**How crystals of three elements compare in minimum direct gaps**

For 21 crystals of three elements, we calculated the minimum direct gaps with PBEsol, using SIESTA, and gathered the results in the table. For the geometry, an earlier relaxation with HSE06 was used. The average atomic mass comes from the chemical formula rather than from the calculations.

```
crystal,structure,mean atomic mass (u),minimum direct gap (eV)
Mg3BN3,P4/mmm,17.96,0.55
Si2N2O,Cmc2_1,20.04,5.15
Li3NbO4,I-43m,22.22,4.06
CaTiO3,I4/mcm,27.19,2.30
LiNbO3,R3c,29.57,3.57
Sc5GaN6,C2/m,31.55,1.28
Sc2Ge2O7,C2/m,31.56,4.45
CaNiO2,Cmcm,32.69,0.60
SrSiO3,cubic perovskite,32.74,3.59
Li3TaO4,I-43m,33.22,4.48
SrCaF4,P4/mmm,33.95,6.82
CdCN2,R-3m,38.11,2.49
SrSnO3,Pnma,50.87,1.94
Sr2NF,Fd-3m,52.06,1.45
BiVO4,I4_1/amd,53.99,2.70
ZrSnS4,P-4m2,56.36,0.84
NbTlO4,P2/c,60.21,2.32
Ge2Bi2O7,Fd-3m,61.38,2.96
Li3VTe4,P-43m,72.77,1.11
TaCd2N3,C2/m,74.63,1.17
Ba3PbO4,Amm2,85.40,2.45
```

There is no clear trend linking minimum direct gap and mean atomic mass among these crystals. A similar minimum direct gap does not guarantee a similar mean atomic mass. CaTiO3 and NbTlO4 are close in minimum direct gap (2.30 eV and 2.32 eV) yet differ clearly in mean atomic mass (27.19 u and 60.21 u). SrCaF4 has the largest minimum direct gap in the table, at 6.82 eV, and Mg3BN3 the smallest, at 0.55 eV.